The table below lists the net spin moment per atom and band gap on the k-point mesh of 11 crystals that contain copper, calculated with PBE+U in VASP. A gap below 0.1 eV counts as zero.

```json
[
  {"crystal": "NaV2CuO6", "structure": "C2/c", "net moment per atom (μB)": 0.00, "gap on the k-point mesh (eV)": 1.0},
  {"crystal": "BaCrCuF7", "structure": "C2", "net moment per atom (μB)": 0.20, "gap on the k-point mesh (eV)": 0.4},
  {"crystal": "KCoCuF5", "structure": "Imma", "net moment per atom (μB)": 0.25, "gap on the k-point mesh (eV)": 0.6},
  {"crystal": "Li5Ni5Cu2O12", "structure": "C2", "net moment per atom (μB)": 0.29, "gap on the k-point mesh (eV)": 0.2},
  {"crystal": "Na4CrCu2O6", "structure": "Cm", "net moment per atom (μB)": 0.31, "gap on the k-point mesh (eV)": 0.0},
  {"crystal": "MnCu2O4", "structure": "Imma", "net moment per atom (μB)": 0.51, "gap on the k-point mesh (eV)": 0.0},
  {"crystal": "CrCuPtF6", "structure": "P-31c", "net moment per atom (μB)": 0.56, "gap on the k-point mesh (eV)": 0.1},
  {"crystal": "Mn2CuAs2O8", "structure": "P2_1/c", "net moment per atom (μB)": 0.69, "gap on the k-point mesh (eV)": 0.8},
  {"crystal": "Cr9CuAg2O16", "structure": "P-4m2", "net moment per atom (μB)": 0.89, "gap on the k-point mesh (eV)": 0.0},
  {"crystal": "GdAl2Cu", "structure": "R-3m", "net moment per atom (μB)": 1.90, "gap on the k-point mesh (eV)": 0.0},
  {"crystal": "Gd3Ga2Cu6", "structure": "Im-3m", "net moment per atom (μB)": 2.02, "gap on the k-point mesh (eV)": 0.0}
]
```

As a rule, though with some exceptions, the band gap on the k-point mesh is smaller for crystals whose net spin moment per atom is larger. Against this tendency, the band gap on the k-point mesh of Mn2CuAs2O8 is larger than that of Li5Ni5Cu2O12, 0.8 eV as opposed to 0.2 eV, even though Mn2CuAs2O8 has the larger net spin moment per atom of the two (0.69 μB as opposed to 0.29 μB). In the case of CrCuPtF6 and Na4CrCu2O6, too, the expected relation does not hold. The net spin moment per atom of CrCuPtF6 is larger (0.56 μB versus 0.31 μB for Na4CrCu2O6), but the band gap on the k-point mesh of CrCuPtF6 is larger (0.1 eV versus 0.0 eV).